## Density of states near the Fermi level and Fermi velocity of crystals of three elements

For 9 crystals of three elements I calculated density of states near the Fermi level and Fermi velocity with WC. The runs were done in SIESTA 5.4.2, and the results are in the table. Before these calculations, all crystal structures were relaxed with r2SCAN. Mean atomic mass is fixed by composition and is listed for reference, not as a result.

```
crystal  structure  DOS within 0.2 eV of the Fermi level (states/eV per atom)  mean Fermi velocity (×10⁵ m/s)  mean atomic mass (u)
GePb2C         R3m                                                       0.24                            5.68                 124.8
TiVN2         R-3m                                                       0.54                            4.72                  31.7
TiPdSi2     P4/mmm                                                       0.47                            4.40                  52.6
Ti2AlC         R3m                                                       0.36                            4.00                  33.7
MoSiC2         R3m                                                       0.39                            3.09                  37.0
TiTaRu2     P4/mmm                                                       0.91                            2.95                 107.7
V2CrFe     Heusler                                                       0.50                            2.81                  52.4
La2AlSi       Amm2                                                       0.96                            2.54                  83.2
La2InSi       Amm2                                                       1.01                            2.31                 105.2
```

Density of states near the Fermi level and Fermi velocity run against each other here: a higher density of states near the Fermi level mostly comes with a lower Fermi velocity. The tendency breaks for TiVN2 and MoSiC2. Although the density of states near the Fermi level of TiVN2 (0.54 states/eV per atom) is higher than that of MoSiC2 (0.39 states/eV per atom), the Fermi velocity of TiVN2 (4.72 ×10⁵ m/s) is higher than that of MoSiC2 (3.09 ×10⁵ m/s). The highest Fermi velocity in the table belongs to GePb2C (5.68 ×10⁵ m/s), the lowest to La2InSi (2.31 ×10⁵ m/s).